Calculated density of states near the Fermi level and distance to the site's neighbours of iron-doped crystals

This table holds 17 iron-doped crystals. Its columns give the density of states near the Fermi level and distance to the site's neighbours. All values came from PBEsol calculations in the unnamed code.

```
crystal   crystal structure                                                             defect  DOS within 0.4 eV of the Fermi level (states/eV per atom)  mean distance to neighbours (Å)
V3Si                  Pm-3n                                         Fe-doped, cell of 32 atoms                                                       1.13                           2.6789
LiCo2              P6_3/mmc                                         Fe-doped, cell of 36 atoms                                                       0.99                           2.3511
Cr23C6                Fm-3m                                         Fe-doped, cell of 29 atoms                                                       0.83                           2.4646
ZrNi2Si2             I4/mmm                                         Fe-doped, cell of 25 atoms                                                       0.61                           2.2405
HfCo2Sn             Heusler                                         Fe-doped, cell of 32 atoms                                                       0.53                           2.6641
CoCuSn4              P4/mmm                                         Fe-doped, cell of 24 atoms                                                       0.52                           2.6492
Mn3Al10            P6_3/mmc                                         Fe-doped, cell of 26 atoms                                                       0.51                           2.5883
MgRh6As4              P-6m2                                         Fe-doped, cell of 33 atoms                                                       0.49                           2.3459
MgCrF6                  R-3                                         Fe-doped, cell of 32 atoms                                                       0.46                           1.8634
CoSi2              fluorite                                         Fe-doped, cell of 24 atoms                                                       0.41                           2.2974
MnZnS2               P4/mmm                                         Fe-doped, cell of 32 atoms                                                       0.39                           2.4587
Cd3Pd            Cu3Au type                                         Fe-doped, cell of 32 atoms                                                       0.38                           2.9265
TiAl6W               P4/mmm                                         Fe-doped, cell of 32 atoms                                                       0.33                           2.7457
NbAl5Ni2             I4/mmm                                         Fe-doped, cell of 32 atoms                                                       0.32                           2.5515
MnAl12                 Im-3                                         Fe-doped, cell of 52 atoms                                                       0.30                           2.6500
PdPtSi2              P2_1/m  Fe-doped, −3% biaxial strain in the (010) plane, cell of 32 atoms                                                       0.24                           2.5417
Ru2B3              P6_3/mmc                                         Fe-doped, cell of 40 atoms                                                       0.23                           2.1092
```

No clear pattern connected density of states near the Fermi level with distance to the site's neighbours among these crystals. The density of states near the Fermi level was highest for Fe-doped V3Si (1.13 states/eV per atom) and lowest for Fe-doped Ru2B3 (0.23 states/eV per atom).